# Calculated gap between filled and empty levels and defect formation energy of point defects in crystals that contain zinc

For 9 point defects in crystals that contain zinc, the gap between filled and empty levels and defect formation energy were calculated with PBEsol using GPAW 26.7.0, and the results are collected in the table below.

```
crystal      crystal structure                                                                  defect  gap between filled and empty levels (eV)  defect formation energy (eV)
Zn2SeS                   P-4m2                                      S-on-Se antisite, cell of 32 atoms                                      1.56                         -0.32
ZnCd2HgS4                 P3m1                                     Cd-on-Zn antisite, cell of 32 atoms                                      0.55                          0.14
NaZnAs                  P4/nmm  Zn vacancy, +2.25% biaxial strain in the (001) plane, cell of 23 atoms                                      0.00                          1.31
ZnTe                    P6_3mc                              Zn vacancy (site 2 of 2), cell of 31 atoms                                      0.00                          1.34
Zn3Hg2Se3S2                R3m                     Hg vacancy (next to 1 S and 3 Se), cell of 29 atoms                                      0.00                          1.49
MgZn2SeS2                 P3m1                                       Se interstitial, cell of 25 atoms                                      1.58                          2.15
Zn2CdSeS2                 P3m1                     S vacancy (next to 1 Cd and 3 Zn), cell of 23 atoms                                      0.70                          3.31
ZnO                       Imm2    O vacancy, −4.5% biaxial strain in the (110) plane, cell of 31 atoms                                      1.91                          3.36
ZnCdSeS                   P3m1                                      Cd-on-S antisite, cell of 36 atoms                                      0.00                          3.93
```

The S-on-Se antisite in Zn2SeS and the Se interstitial in MgZn2SeS2 have almost the same gap between filled and empty levels (1.56 eV and 1.58 eV) but clearly different values of defect formation energy (-0.32 eV and 2.15 eV). In this table, the gap between filled and empty levels and the defect formation energy show no clear relationship. The defects are neutral, and their energies are for atoms exchanged with the pure elements.